The table lists the maximum zone-centre phonon frequency without LO shift, bulk modulus and transverse speed of sound of 9 crystals of three elements, all calculated with PBEsol in SIESTA.

| crystal | max. phonon at Γ, no LO shift (cm⁻¹) | bulk modulus (GPa) | transverse speed of sound (km/s) |
|---|---|---|---|
| Na3SbSe4 (I-43m) | 243 | 22.02 | 1.46 |
| LiTaO2 (P6_3/mmc) | 698 | 171.48 | 3.54 |
| Ga2CO (P-6m2) | 517 | 154.49 | 3.38 |
| AlOs2Mo (Heusler) | 333 | 302.23 | 2.88 |
| K4SnP2 (R-3m) | 285 | 15.70 | 1.84 |
| Na3AsSe4 (I-43m) | 276 | 23.04 | 1.53 |
| SrMgSi (P4/nmm) | 304 | 45.55 | 3.28 |
| GeSnO4 (Cmmm) | 762 | 192.29 | 2.94 |
| Na3BiSe4 (I-43m) | 200 | 22.71 | 1.33 |

- GeSnO4 has the highest maximum zone-centre phonon frequency without LO shift in the table, 762 cm⁻¹, and Na3BiSe4 the lowest, 200 cm⁻¹.
- On the whole, the transverse speed of sound grows with the maximum zone-centre phonon frequency without LO shift: where the maximum zone-centre phonon frequency without LO shift is higher, the transverse speed of sound is mostly higher too.
- One exception involves GeSnO4 and Ga2CO. Although GeSnO4 has the higher maximum zone-centre phonon frequency without LO shift, with 762 cm⁻¹ against 517 cm⁻¹, its transverse speed of sound of 2.94 km/s is lower than that of Ga2CO, 3.38 km/s.
- Of the crystals in the table, 3 contain oxygen. Their mean maximum zone-centre phonon frequency without LO shift is 659 cm⁻¹, against 274 cm⁻¹ for the remainder.